# Computed band gaps for crystals of space group Fmm2

Calculated values of band gaps for 17 crystals of space group Fmm2 are collected in the table. The calculations used HSE06 in VASP 6.6.1. The crystal structures were relaxed beforehand with another method, PBEsol. The mean atomic mass needs no calculation of the crystal, since the formula fixes it.

```
crystal,mean atomic mass (u),band gap (eV)
Ba3Ti2O7,52,3.6
Ca2Hf2S3O3,58,2.6
Na3As2PI2,63,1.7
Ca12Bi2Sb3PO3,64,1.6
Cs2Ga2Br3Cl3,75,1.5
FeAg2SnS4,65,1.5
Ca2Ti2S3O3,32,1.3
Zn4BeCdHg2Te4Se4,101,1.3
Na3As2PBr2,51,1.2
Al3InSb2As2,74,1.2
CdCu2GeTe4,103,0.6
CdAg2GeTe4,114,0.5
Cu2HgSnTe4,120,0.4
Na4AgAu3Te2Se2,100,0.3
Ag2HgSnTe4,131,0.3
Cs2Ag2Br3Cl3,83,0.0
Cu3SbTe4,103,0.0
```

A mean band gap of 2.3 eV belongs to the 4 crystals that contain oxygen. For the remaining crystals it is 0.8 eV. On the whole, the crystals with a larger band gap are those with a lower mean atomic mass, with some exceptions. Compare CdAg2GeTe4 with Cs2Ag2Br3Cl3: CdAg2GeTe4 has the larger band gap, 0.5 eV against 0.0 eV, and still its mean atomic mass (114 u) is higher than that of Cs2Ag2Br3Cl3 (83 u).